**Volume per atom and refractive index for a set of crystals that contain oxygen**

The table below lists the volume per atom and refractive index of 9 crystals that contain oxygen, all calculated with r2SCAN in the unnamed plane-wave code.

| crystal | volume per atom (Å³) | long-wavelength refractive index |
|---|---|---|
| TaAgO3 (cubic perovskite) | 12.40 | 2.4 |
| RbTaO3 (cubic perovskite) | 13.12 | 2.3 |
| ZrTiO4 (I4_1md) | 11.62 | 2.4 |
| BaTiO3 (P4mm) | 12.98 | 2.3 |
| ThO2 (Pnma) | 13.73 | 2.2 |
| ThTi2O6 (C2/m) | 12.89 | 2.2 |
| TiSi2O6 (C2) | 14.29 | 1.7 |
| PbZrO3 (cubic perovskite) | 14.39 | 2.5 |
| TiZnO3 (R-3) | 10.30 | 2.3 |

In this table the volume per atom and the refractive index show no clear relation to each other. The volume per atom is largest for PbZrO3, at 14.39 Å³, and smallest for TiZnO3, at 10.30 Å³. TiSi2O6 and PbZrO3 have nearly the same volume per atom (14.29 Å³ and 14.39 Å³), yet their refractive index differs clearly, at 1.7 and 2.5.